**Crystals of space group R3m that contain phosphorus compared by elastic constant C11, density, longitudinal speed of sound and maximum zone-centre phonon frequency without LO shift**

What this table holds is the elastic constant C11, density, longitudinal speed of sound and maximum zone-centre phonon frequency without LO shift of 11 crystals of space group R3m that contain phosphorus. None of it is measured: every value comes from PET-OMAD-S calculations run in UPET.

| crystal | C11 (GPa) | density (g/cm³) | longitudinal speed of sound (km/s) | max. phonon at Γ, no LO shift (cm⁻¹) |
|---|---|---|---|---|
| Ga2In5P7 | 117 | 4.619 | 4.9 | 353 |
| Al4Ga3As2P5 | 142 | 3.510 | 6.2 | 456 |
| GaSbP6 | 133 | 4.157 | 4.8 | 390 |
| Ga2PN | 179 | 4.945 | 6.1 | 561 |
| Al4GaP5 | 148 | 2.707 | 7.2 | 466 |
| LiAlPI | 39 | 3.141 | 3.2 | 540 |
| VWPC | 337 | 9.726 | 5.9 | 712 |
| Ga7As5P2 | 127 | 5.001 | 4.9 | 356 |
| In5As2P3 | 105 | 5.117 | 4.4 | 323 |
| CdRuBiP | 95 | 8.926 | 3.1 | 415 |
| AlIn4AsP4 | 111 | 4.571 | 4.8 | 425 |

VWPC comes out with the highest elastic constant C11 in the table, 337 GPa, while LiAlPI has the lowest, 39 GPa. There is a tendency here: where the elastic constant C11 is higher, the longitudinal speed of sound is usually higher too. An exception is GaSbP6: its elastic constant C11 is higher than that of Ga2In5P7 (133 GPa against 117 GPa), yet its longitudinal speed of sound is lower (4.8 km/s against 4.9 km/s). Another exception shows up when you put VWPC next to Al4Ga3As2P5. The elastic constant C11 of VWPC is higher, 337 GPa to 142 GPa, while its longitudinal speed of sound is lower, 5.9 km/s to 6.2 km/s.

Some of these crystals exist only on paper, and calculations of this kind don't show whether all of them can be made.